**Calculated band gap, lattice parameter b and lattice parameter a of crystals of space group Cmc2_1 that contain nitrogen**

The following table presents calculated values of the band gap, lattice parameter b and lattice parameter a for 6 crystals of space group Cmc2_1 that contain nitrogen. The calculations were performed in Quantum ESPRESSO with LDA.

| crystal | band gap (eV) | b (Å) | a (Å) |
|---|---|---|---|
| Si2N2O | 5.01 | 5.4837 | 8.864 |
| AlB2N3 | 4.76 | 4.7214 | 8.221 |
| Al2GaN3 | 3.59 | 5.3864 | 9.332 |
| Ti2N2O | 2.13 | 5.9183 | 9.949 |
| Al2InN3 | 2.41 | 5.5648 | 9.674 |
| LiSi2N3 | 4.97 | 5.2422 | 9.153 |

As a general tendency, rather than a rule, the crystals with a larger lattice parameter a are those with a smaller band gap. Si2N2O departs from this tendency: its lattice parameter a is larger than that of AlB2N3 (8.864 Å against 8.221 Å), yet its band gap is larger (5.01 eV against 4.76 eV). Among these crystals, the lattice parameter a is largest for Ti2N2O (9.949 Å) and smallest for AlB2N3 (8.221 Å).